The table lists the minimum optical phonon frequency, Young's modulus, Debye temperature and Poisson's ratio of 12 crystals that contain tantalum, calculated with PET-OMat-S in UPET 0.3.1.

```
crystal,min. optical phonon at Γ (cm⁻¹),Young's modulus (GPa),elastic Debye temperature (K),Poisson's ratio
MgTaHg6 (P-6m2),-30,43.0,129.17,0.3896
TaNbBi2 (Cm),44,86.4,188.04,0.3689
TaW2Mo (Cmm2),89,274.9,331.80,0.3215
Ta2MnFe (P4/mmm),93,226.7,343.41,0.3241
Ta2Co3Ru3 (Pmmm),101,284.9,405.86,0.3033
Ta2ReMoP4 (P3m1),92,302.3,451.24,0.2606
TaMnSi (P-62m),118,293.0,460.08,0.2367
Ta2NbCo9 (P-3m1),94,296.9,464.19,0.2722
TiTaO4 (Pnc2),59,202.1,484.27,0.3334
Ta2Si3C5 (R3m),69,260.8,552.75,0.2781
HfTaNb2C4 (R3m),95,426.2,586.67,0.2419
TaNb3N4 (P-6m2),107,450.8,634.55,0.2732
```

- A higher minimum optical phonon frequency generally goes with a higher Young's modulus.
- Compare Ta2Co3Ru3 and Ta2ReMoP4. The minimum optical phonon frequency is higher for Ta2Co3Ru3 (101 cm⁻¹) than for Ta2ReMoP4 (92 cm⁻¹), while the Young's modulus is lower for Ta2Co3Ru3 (284.9 GPa) than for Ta2ReMoP4 (302.3 GPa).
- Of all entries, TaMnSi has the highest minimum optical phonon frequency, at 118 cm⁻¹. MgTaHg6 has the lowest, at -30 cm⁻¹.

A negative value in the frequency column marks an imaginary mode. Such a mode means that this form of the structure is not stable.